## Results for films with (010) faces: surface energy and mean nearest-neighbour distance

For this sheet I ran rigid-ion Morse calculations in LAMMPS 22 Jul 2025 on 9 films with (010) faces. The table gives the resulting surface energy and mean nearest-neighbour distance.

| crystal | crystal structure | film | surface energy (J/m²) | mean nearest-neighbour distance (Å) |
|---|---|---|---|---|
| GeSnO4(010) | Cmmm | 13.3 Å | 1.891 | 1.90 |
| SnSiO4(010) | Cmmm | 6.5 Å | 1.794 | 1.81 |
| TiSiO4(010) | Cmmm | 12.6 Å | 1.685 | 1.80 |
| Zn2SiO4(010) | Pbam | 9.4 Å | 1.617 | 1.83 |
| TiGeO4(010) | Cmmm | 6.4 Å | 1.595 | 1.83 |
| SrCa3O4(010) | C2/m | 8.6 Å | 1.323 | 2.37 |
| MgZnO2(010) | Pmc2_1 | 5.6 Å | 1.207 | 1.92 |
| Mg3Zn2O5(010) | Immm | 4.3 Å | 1.054 | 2.10 |
| Li2O(010) | Pnma | 4.6 Å | 1.010 | 1.92 |

Crystals with a higher surface energy mostly have a smaller mean nearest-neighbour distance. Not every pair follows this. For SrCa3O4(010) the surface energy is 1.323 J/m² and for Li2O(010) it is 1.010 J/m², so SrCa3O4(010) has the higher surface energy, yet the mean nearest-neighbour distance of SrCa3O4(010), 2.37 Å, is larger than that of Li2O(010), 1.92 Å. The mean nearest-neighbour distance ranges from 1.80 Å for TiSiO4(010) up to 2.37 Å for SrCa3O4(010).